Results for crystals that contain zinc: mean nearest-neighbour distance and formation energy

Calculations with PET-OMat-S+D3(BJ) in UPET 0.3.1 provide the mean nearest-neighbour distance and formation energy of 8 crystals that contain zinc, which are set out in the table below.

```
crystal         structure  mean nearest-neighbour distance (Å)  formation energy (eV/atom)
Mg2ZnAl3Sb3Te3         Cm                                 2.67                     -0.3256
CsZnAs              P-6m2                                 2.91                     -0.3919
ZnHgSeS              P3m1                                 2.42                     -0.4383
Zn2TeSe             P-4m2                                 2.52                     -0.5014
ZnS             rock salt                                 2.52                     -0.6236
MgZn2HgSe2S2           P1                                 2.41                     -0.7406
Zn3CdS4              P3m1                                 2.35                     -0.8040
Zn2BeS3              P3m1                                 2.20                     -0.9211
```

The largest mean nearest-neighbour distance in the table is found for CsZnAs, namely 2.91 Å, and the smallest for Zn2BeS3, namely 2.20 Å. On the whole, crystals with a larger mean nearest-neighbour distance also tend to have a higher formation energy, although the tendency is not without exceptions. ZnS runs against this tendency: its mean nearest-neighbour distance of 2.52 Å is larger than that of ZnHgSeS (2.42 Å), yet its formation energy, -0.6236 eV/atom, is lower than the -0.4383 eV/atom found for ZnHgSeS. ZnHgSeS and MgZn2HgSe2S2 have nearly the same mean nearest-neighbour distance, 2.42 Å and 2.41 Å, yet their values of formation energy differ clearly, at -0.4383 eV/atom and -0.7406 eV/atom.